## Table of maximum gap near the Fermi level and outward shift of the neighbours for aluminium vacancies in crystals that contain antimony

This entry lists 17 aluminium vacancies in crystals that contain antimony together with their maximum gap near the Fermi level and outward shift of the neighbours, which I obtained from PBEsol calculations in VASP 6.6.1.

```
crystal       crystal structure                                                               defect  max. gap near the Fermi level (eV)  mean outward shift of neighbours (Å)
Al2GaSb2As                 Imm2                                         Al vacancy, cell of 29 atoms                               0.271                                -0.377
AlGa2Sb3                  I-4m2  Al vacancy, −1% biaxial strain in the (001) plane, cell of 29 atoms                               0.248                                -0.375
InAlSb2                      Cm                           Al vacancy (site 1 of 3), cell of 35 atoms                               0.345                                -0.342
Al3In2Sb3As2                 Cm                           Al vacancy (site 1 of 3), cell of 29 atoms                               0.303                                -0.330
Al4GaSb2As3                Imm2                 Al vacancy (next to 2 As and 2 Sb), cell of 29 atoms                               0.273                                -0.328
Al2GaSb3                     Cm                           Al vacancy (site 1 of 3), cell of 35 atoms                               0.488                                -0.320
Al3InSb2As2                Pmm2                           Al vacancy (site 3 of 3), cell of 31 atoms                               0.234                                -0.309
Al4Sb3P                   P-43m                                         Al vacancy, cell of 31 atoms                               0.564                                -0.299
Al5SbAs3P                    Cm            Al vacancy (next to 1 As, 2 P and 1 Sb), cell of 29 atoms                               0.516                                -0.295
Al3SbAsP                   P3m1                 Al vacancy (next to 3 As and 1 Sb), cell of 23 atoms                               0.468                                -0.278
Al5GaSb6                     Pm                           Al vacancy (site 4 of 5), cell of 23 atoms                               0.543                                -0.273
Al10Sb5As4P                  P1                          Al vacancy (site 4 of 10), cell of 39 atoms                               0.520                                -0.268
Al5InSb6                   C222                           Al vacancy (site 2 of 3), cell of 23 atoms                               0.696                                -0.262
AlB2Sb2As                  P3m1                                         Al vacancy, cell of 23 atoms                               0.290                                -0.243
Al5SbAs4                  I-4m2                           Al vacancy (site 2 of 3), cell of 29 atoms                               0.900                                -0.180
Al2SbP                      R3m                  Al vacancy (next to 3 P and 1 Sb), cell of 27 atoms                               0.508                                -0.135
Al4SbP3                      Cm                           Al vacancy (site 4 of 4), cell of 31 atoms                               0.660                                -0.111
```

The Al vacancy in Al5SbAs4 has the largest maximum gap near the Fermi level in the table, 0.900 eV, and the Al vacancy in Al3InSb2As2 the smallest, 0.234 eV. I see the outward shift of the neighbours and the maximum gap near the Fermi level rising together in most cases: a crystal with a larger outward shift of the neighbours usually has a larger maximum gap near the Fermi level.

An exception I find is the Al vacancy in AlB2Sb2As, whose outward shift of the neighbours (-0.243 Å) is larger than that of the Al vacancy in Al4Sb3P (-0.299 Å) while its maximum gap near the Fermi level (0.290 eV) is smaller than that of the Al vacancy in Al4Sb3P (0.564 eV). A further exception appears when I compare the Al vacancy in Al3InSb2As2 with the Al vacancy in InAlSb2. The Al vacancy in Al3InSb2As2 has the larger outward shift of the neighbours of the two, -0.309 Å against -0.342 Å, yet the maximum gap near the Fermi level of the Al vacancy in Al3InSb2As2 is smaller, with 0.234 eV against 0.345 eV for the Al vacancy in InAlSb2.